This table collects calculated values for 11 crystals that contain arsenic. The properties shown are effective electron mass, band gap and effective hole mass, and every value comes from r2SCAN calculations in VASP 6.6.1. The atomic positions and cell shapes come from an earlier relaxation with LDA.

```
crystal	structure	electron mass (mₑ)	band gap (eV)	hole mass (mₑ)
WAs2O7	P2_1/c	1.16	2.988	1.918
Ga5AsP4	R3m	0.31	1.580	0.233
Al4GaIn3As8	Amm2	0.11	1.490	0.192
AlGaIn2As2P2	Pmm2	0.12	1.394	0.197
Al3Ga2In3As8	Pm	0.09	1.277	0.171
Ga2AsP	P3m1	0.19	1.130	0.235
AlGa4In3As8	Pm	0.06	0.849	0.126
AlGaSbAs	P3m1	0.17	0.831	0.185
In2AsP	P3m1	0.06	0.672	0.156
In3As2P	Imm2	0.04	0.629	0.103
In4As3P	Pc	0.04	0.539	0.100
```

Comparing any two crystals in the table, the one with the larger effective electron mass will usually have the larger effective hole mass too. This is a general pattern rather than a rule without exceptions. We can see an exception when we compare Ga5AsP4 with Ga2AsP. Ga5AsP4 has the larger effective electron mass (0.31 mₑ against 0.19 mₑ), and yet its effective hole mass of 0.233 mₑ is smaller than the 0.235 mₑ of Ga2AsP. The 7 crystals that contain indium have a mean effective hole mass of 0.149 mₑ, while the rest have a mean of 0.643 mₑ.